Crystals that contain phosphorus compared by formation energy, minimum optical phonon frequency and maximum zone-centre phonon frequency without LO shift

The table lists formation energy, minimum optical phonon frequency and maximum zone-centre phonon frequency without LO shift for 9 crystals that contain phosphorus, calculated at the PET-OMAD-S level with UPET 0.3.1.

\begin{tabular}{lrrr}
\hline
crystal & formation energy (eV/atom) & min. optical phonon at Γ (cm⁻¹) & max. phonon at Γ, no LO shift (cm⁻¹) \\
\hline
GaB3P4 (P-43m) & -0.2354 & 173 & 701.0 \\
AlIn5Sb4P2 (P3m1) & -0.0865 & 24 & 411.8 \\
MgGeP2 (I-42d) & -0.2924 & 97 & 374.4 \\
SiGeSn4P8 (Pm) & 0.1970 & -143 & 527.8 \\
In4SiPbP4 (Amm2) & 0.1032 & 25 & 464.6 \\
LiCu4As2P (P4/mmm) & -0.0128 & -82 & 545.7 \\
AlIn5As2P4 (Cm) & -0.2483 & 49 & 392.4 \\
Ta2P3 (Pnma) & -0.7235 & 43 & 412.9 \\
Ga2AsP (R3m) & -0.3496 & 65 & 346.8 \\
\hline
\end{tabular}

The minimum optical phonon frequency ranges from -143 cm⁻¹ for SiGeSn4P8 to 173 cm⁻¹ for GaB3P4. Crystals with a higher minimum optical phonon frequency mostly have a lower formation energy. One departure: GaB3P4 exceeds Ta2P3 in minimum optical phonon frequency (173 cm⁻¹ against 43 cm⁻¹), while its formation energy of -0.2354 eV/atom is higher than the -0.7235 eV/atom of Ta2P3.

Phonon frequencies listed as negative are imaginary, so the structure in this form is not dynamically stable.